Crystals that contain rhenium compared by mean nearest-neighbour distance and density

We calculate the mean nearest-neighbour distance and density of 21 crystals that contain rhenium. We use SevenNet-0 and run the calculations in SevenNet. The table below shows the results. Mean atomic mass is a property of the formula. It is not an output of the calculations.

```
crystal             structure  mean nearest-neighbour distance (Å)  mean atomic mass (u)  density (g/cm³)
Li5ReO6                  C2/m                                 1.98                    26              4.9
Na5ReO6                  C2/m                                 2.09                    33              4.4
Na2ReMoO6                 R-3                                 2.03                    42              5.9
Sr2CoReO6                I4/m                                 2.08                    52              6.7
BaReF6                   R-3m                                 2.09                    55              5.9
Ba2NaReO6               Fm-3m                                 2.16                    58              6.5
K2ReICl5                 I4mm                                 2.64                    63              3.3
Ba2TlReO6               Fm-3m                                 2.22                    76              7.2
K2ReI3Cl3                Fmm2                                 2.80                    83              3.9
Ni4Re                    I4/m                                 2.52                    84             12.0
HgReO3       cubic perovskite                                 2.14                    87             11.6
TiReSi                  P-62m                                 2.53                    87             10.0
FeCoNiRe                 Pmmm                                 2.54                    90             12.8
TiReGe                  P-62m                                 2.58                   102             11.3
Y2Re4SiGeC2              Amm2                                 2.22                   105             10.9
Re2N                 P6_3/mmc                                 2.19                   129             18.2
NbRe2Mo                  C2/m                                 2.73                   140             14.5
NiRe3                P6_3/mmc                                 2.69                   154             18.4
GaPt2Re               Heusler                                 2.73                   162             17.0
HfTaRe                   Imma                                 2.81                   182             16.1
Ta3Re7                   P3m1                                 2.77                   185             19.1
```

As a rule, a larger mean nearest-neighbour distance comes with a higher mean atomic mass. The rule is a tendency, not a law. An exception is K2ReICl5 against Re2N. Its mean nearest-neighbour distance is larger (2.64 Å against 2.19 Å), yet its mean atomic mass is lower (63 u against 129 u). K2ReI3Cl3 and Y2Re4SiGeC2 also break the trend. K2ReI3Cl3 has the larger mean nearest-neighbour distance, 2.80 Å against 2.22 Å. Yet its mean atomic mass is lower than that of Y2Re4SiGeC2, 83 u against 105 u. HfTaRe has the largest mean nearest-neighbour distance in the table, at 2.81 Å. Li5ReO6 has the smallest, at 1.98 Å.